Here you will find 7 crystals of space group I-42m, each with its mean nearest-neighbour distance and elastic constant C13. None of these values are measured. They come from r2SCAN calculations run in the unnamed code.

```
crystal,mean nearest-neighbour distance (Å),C13 (GPa)
Zr2GeSnO8,1.95,127.95
ZnCu2GeS4,2.27,67.67
Cu2HgSiSe4,2.38,56.04
ZnCu2GeSe4,2.41,55.77
ZnCu2GeTe4,2.58,43.14
Ca2GaAgSe4,2.56,38.68
Li2HgSiTe4,2.62,21.81
```

As a rule, the elastic constant C13 is lower where the mean nearest-neighbour distance is larger. This is a tendency, not a strict law. ZnCu2GeTe4 and Ca2GaAgSe4 are an example where the tendency fails: the mean nearest-neighbour distance of ZnCu2GeTe4 is larger (2.58 Å against 2.56 Å), and still its elastic constant C13, 43.14 GPa, is higher than the 38.68 GPa found for Ca2GaAgSe4.

Li2HgSiTe4 has the largest mean nearest-neighbour distance in the table, at 2.62 Å. The smallest mean nearest-neighbour distance belongs to Zr2GeSnO8, at 1.95 Å. Down one group of the periodic table, with everything else unchanged, the mean nearest-neighbour distance rises step by step: ZnCu2GeS4 2.27 Å, ZnCu2GeSe4 2.41 Å, ZnCu2GeTe4 2.58 Å. These results do not establish that every crystal in the set can be made, and some of them exist only on paper.